Below we give the elastic constant C44, basal-plane product of resistivity and mean free path and Poisson's ratio for 8 crystals that contain molybdenum, as calculated with PBEsol in the unnamed code. We obtain the mean atomic mass from the chemical formula, not from the calculations.

```
crystal,C44 (GPa),mean atomic mass (u),basal-plane product of resistivity and mean free path (×10⁻¹⁶ Ω m²),Poisson's ratio
PtWMo2 (P4/mmm),193.14,142.71,5.92,0.3094
NbRuMo2 (P4/mmm),99.76,96.47,7.31,0.3402
TaMo2N3 (P-62m),137.86,69.15,8.51,0.2772
Ti3Mo2 (R-3m),61.08,67.10,10.18,0.3429
Ti2Mo2CN (I-4m2),90.80,52.28,10.71,0.2982
Zr2MoC2N (P3m1),195.08,52.74,14.26,0.2414
NbMoSi4 (P4/mmm),201.41,50.20,17.03,0.1841
Mo2Si3Ge (P4mm),193.49,58.13,61.65,0.1687
```

The mean atomic mass and the basal-plane product of resistivity and mean free path run in opposite directions: where the mean atomic mass is higher, the basal-plane product of resistivity and mean free path is usually smaller. The trend does not hold for Mo2Si3Ge and Ti2Mo2CN. Although the mean atomic mass of Mo2Si3Ge is higher (58.13 u against 52.28 u), its basal-plane product of resistivity and mean free path is larger (61.65 ×10⁻¹⁶ Ω m² against 10.71 ×10⁻¹⁶ Ω m²).